Calculated values of change in volume per atom and maximum gap near the Fermi level are given for 13 gallium-doped crystals. The calculations used r2SCAN+D4 in the unnamed plane-wave code.

| crystal | crystal structure | defect | change in volume (%) | max. gap near the Fermi level (eV) |
|---|---|---|---|---|
| HgZnTe2 | R3m | Ga-doped, cell of 28 atoms | 1.421 | 0.213 |
| CdCuAgSiTe4 | I-4 | Ga-doped, cell of 40 atoms | -0.151 | 0.322 |
| MgSiP2 | I-42d | Ga-doped, cell of 64 atoms | 0.409 | 1.536 |
| CuBC4N4 | P-43m | Ga-doped, cell of 40 atoms | -0.620 | 2.471 |
| MgZnH4O4 | C2/m | Ga-doped, cell of 40 atoms | 4.797 | 2.882 |
| ZnAg2SiTe4 | I-4 | Ga-doped, cell of 40 atoms | 0.116 | 1.075 |
| ZnInAsSe | R3m | Ga-doped, cell of 28 atoms | 1.286 | 0.368 |
| AlAgO2 | R-3m | Ga-doped, cell of 28 atoms | 1.218 | 1.798 |
| CdHgS2 | R3m | Ga-doped, cell of 28 atoms | -0.773 | 0.620 |
| AlN | wurtzite | Ga-doped, cell of 72 atoms | 0.256 | 4.856 |
| ZnCdSi2P4 | I-4 | Ga-doped, cell of 40 atoms | -0.026 | 1.654 |
| ZnCN2 | I-42d | Ga-doped, cell of 48 atoms | -0.675 | 2.151 |
| SiC | C2/m | Ga-doped, cell of 72 atoms | 0.239 | 0.255 |

Ga-doped AlN has the largest maximum gap near the Fermi level (4.856 eV), while Ga-doped HgZnTe2 has the smallest maximum gap near the Fermi level (0.213 eV). The change in volume per atom does not follow the maximum gap near the Fermi level in any clear way here. The 3 crystals that contain nitrogen have a mean maximum gap near the Fermi level of 3.159 eV, against 1.072 eV for the others.